## Calculated mean nearest-neighbour distance and surface energy of films that contain nitrogen

The table below lists the calculated mean nearest-neighbour distance and surface energy of 15 films that contain nitrogen. All values were obtained with PBE in SIESTA.

| crystal | crystal structure | film | mean nearest-neighbour distance (Å) | surface energy (J/m²) |
|---|---|---|---|---|
| Ti4C3N(11-20) | R-3m | 4.6 Å | 2.11 | 3.652 |
| TaVN2(100) | Imm2 | 8.5 Å | 2.08 | 3.243 |
| TaN(11-20) | WC type | 5.8 Å | 2.12 | 3.154 |
| BN(110) | zinc blende | 6.4 Å | 1.52 | 3.070 |
| TiN(110) | rock salt | 4.5 Å | 2.07 | 2.925 |
| WMoN(110) | I4_1md | 6.0 Å | 2.02 | 2.821 |
| Zr3N2(0001) | R-3c | 5.2 Å | 2.12 | 2.427 |
| HfTiN(100) | Cmmm | 7.0 Å | 2.12 | 2.211 |
| La2Si3N4O3(100) | P-42_1m | 7.8 Å | 1.77 | 2.108 |
| MoN(11-20) | WC type | 5.7 Å | 2.10 | 1.991 |
| Sn3N4(0001) | P6_3/m | 5.2 Å | 2.06 | 1.439 |
| ScInN2(010) | Pmmn | 4.6 Å | 2.23 | 0.940 |
| ZnSnN2(11-20) | P-6m2 | 7.4 Å | 2.09 | 0.908 |
| Ga2PN(11-20) | R3m | 7.1 Å | 2.05 | 0.504 |
| Ga2AsN(11-20) | P3m1 | 5.4 Å | 2.08 | 0.333 |

The surface energy does not follow the mean nearest-neighbour distance in any evident way for this set of crystals. At the upper end of the mean nearest-neighbour distance column stands ScInN2(010) with 2.23 Å. At the lower end stands BN(110) with 1.52 Å.